**Computed work function and mean nearest-neighbour distance of selected films with (110) faces**

Calculations with PBE in the unnamed plane-wave code provided the work function and mean nearest-neighbour distance of the 8 films with (110) faces in the table.

| crystal | crystal structure | film | work function (eV) | mean nearest-neighbour distance (Å) |
|---|---|---|---|---|
| Mg2ZnAg(110) | Heusler | 9.4 Å | 3.968 | 2.87 |
| VCoSi(110) | half-Heusler | 11.5 Å | 4.418 | 2.29 |
| CoNiSi2(110) | Pmm2 | 4.4 Å | 4.895 | 2.30 |
| ScAg2(110) | I4/mmm | 12.6 Å | 4.041 | 2.90 |
| FeCoPd2(110) | Pmmm | 6.6 Å | 4.841 | 2.60 |
| TiCu(110) | P4/nmm | 8.8 Å | 4.317 | 2.56 |
| In2Ni3Bi2(110) | C2/m | 11.9 Å | 4.137 | 2.61 |
| LaSb2(110) | Cmce | 4.5 Å | 4.212 | 3.02 |

The mean nearest-neighbour distance tends to decrease as the work function increases: crystals whose work function is larger mostly have a smaller mean nearest-neighbour distance. Although the work function of LaSb2(110) (4.212 eV) is larger than that of Mg2ZnAg(110) (3.968 eV), the mean nearest-neighbour distance of LaSb2(110) (3.02 Å) is larger than that of Mg2ZnAg(110) (2.87 Å). Of the crystals in the table, CoNiSi2(110) has the largest work function (4.895 eV) and Mg2ZnAg(110) the smallest work function (3.968 eV). The mean work function is 4.718 eV over the 3 entries that contain cobalt and 4.135 eV over all other entries.